GPAW was used to compute the band gaps of 7 crystals of space group R3m with PBE+SOC. The table collects the results. The crystal structures were relaxed beforehand with a different method, PBEsol. One column needs no calculation. The mean atomic mass comes straight from the formula.

```
crystal  mean atomic mass (u)  band gap (eV)
AlInP2                  50.94           1.35
LiScTe2                 76.77           1.02
Ga2AsP                  61.34           0.98
InAlSb2                 96.33           0.19
NbGe2Sb                 89.98           0.00
VGe2Sb                  79.49           0.00
TaGe2Sb                111.99           0.00
```

Sort the crystals by mean atomic mass, and the band gap mostly falls as you go. Not every crystal fits. InAlSb2 has a higher mean atomic mass than VGe2Sb, 96.33 u against 79.49 u. Yet its band gap is larger, 0.19 eV against 0.00 eV. Split the table in two. The 4 crystals that contain antimony average 0.05 eV in band gap, the rest 1.12 eV.